## Calculated Debye temperature, maximum zone-centre phonon frequency without LO shift and shear modulus for crystals that contain oxygen

The table below lists the Debye temperature, maximum zone-centre phonon frequency without LO shift and shear modulus of 13 crystals that contain oxygen, calculated with MACE-MPA-0 in MACE 0.3.16.

<table>
<tr><th>crystal</th><th>structure</th><th>elastic Debye temperature (K)</th><th>max. phonon at Γ, no LO shift (cm⁻¹)</th><th>shear modulus (GPa)</th></tr>
<tr><td>LiGeNO</td><td>Pca2_1</td><td>558.41</td><td>755.55</td><td>58.2</td></tr>
<tr><td>Ba2CaSn3O9</td><td>P4/mmm</td><td>487.49</td><td>750.00</td><td>80.8</td></tr>
<tr><td>La2ZnSiO6</td><td>R-3</td><td>477.92</td><td>687.20</td><td>70.5</td></tr>
<tr><td>TiSiN2O</td><td>Cc</td><td>468.52</td><td>814.79</td><td>32.4</td></tr>
<tr><td>Y2ZrO5</td><td>Cmcm</td><td>419.25</td><td>677.91</td><td>45.0</td></tr>
<tr><td>YSbO4</td><td>I4_1/amd</td><td>411.10</td><td>768.05</td><td>46.6</td></tr>
<tr><td>NaHf2BiO6</td><td>R3</td><td>397.88</td><td>756.32</td><td>68.6</td></tr>
<tr><td>MgHf2ZnO6</td><td>R3</td><td>389.95</td><td>625.26</td><td>53.8</td></tr>
<tr><td>Li2NbVO6</td><td>Amm2</td><td>331.30</td><td>890.77</td><td>17.0</td></tr>
<tr><td>NaLaSn2O6</td><td>C2/m</td><td>307.74</td><td>694.75</td><td>27.2</td></tr>
<tr><td>Cu2PdPtO4</td><td>P2/m</td><td>269.96</td><td>463.73</td><td>29.2</td></tr>
<tr><td>ZnPbBi2O6</td><td>R3</td><td>210.48</td><td>542.50</td><td>20.9</td></tr>
<tr><td>Ba4BiPO</td><td>I4mm</td><td>174.39</td><td>268.87</td><td>16.0</td></tr>
</table>

The highest Debye temperature in the table was found for LiGeNO, at 558.41 K. The lowest Debye temperature was that of Ba4BiPO, at 174.39 K. In most cases, the crystals with the higher shear modulus also showed the higher Debye temperature. The trend did not hold for NaHf2BiO6 and TiSiN2O: NaHf2BiO6 had the higher shear modulus (68.6 GPa, against 32.4 GPa for TiSiN2O), but its Debye temperature, 397.88 K, was lower than that of TiSiN2O, 468.52 K.

It was not shown by these calculations that all the crystals can be made. Some of them are only on paper.